The table lists the volume per atom, density and formation energy of 11 crystals of space group Cm that contain selenium, calculated with PBE+D3(BJ) in the unnamed code. The mean atomic mass requires no calculation of the crystal. It follows from the formula alone.

| crystal | volume per atom (Å³) | density (g/cm³) | formation energy (eV/atom) | mean atomic mass (u) |
|---|---|---|---|---|
| Bi2Sb2Te5Se | 31.71 | 7.2 | -0.20 | 138 |
| BiSb3Te4Se2 | 30.25 | 6.8 | -0.22 | 124 |
| Ga3Tl3TeSe5 | 28.45 | 6.5 | -0.32 | 112 |
| Al2GaTl3TeSe5 | 28.38 | 6.1 | -0.38 | 105 |
| GaIn3TeSe3 | 29.56 | 5.5 | -0.43 | 97 |
| In6TeSe3S2 | 29.41 | 5.3 | -0.48 | 93 |
| Mo4TeSe4S3 | 19.43 | 6.6 | -0.74 | 77 |
| NbSeSBr2 | 24.47 | 4.9 | -0.95 | 73 |
| Zr2HfSe2S4 | 22.66 | 5.3 | -1.57 | 72 |
| Ga6Se5S | 23.96 | 4.9 | -0.59 | 70 |
| NbMoSe2S2 | 18.84 | 6.0 | -0.93 | 68 |

On the whole, a larger volume per atom goes with a higher mean atomic mass. The tendency does not hold for GaIn3TeSe3 and Ga3Tl3TeSe5. Although GaIn3TeSe3 has a larger volume per atom (29.56 Å³, compared with 28.45 Å³), its mean atomic mass is lower: 97 u against 112 u. The largest volume per atom in the table belongs to Bi2Sb2Te5Se, the smallest volume per atom to NbMoSe2S2.

Not all of the crystals considered here are known to be obtainable, since calculations of this kind cannot decide the question, and some exist only on paper.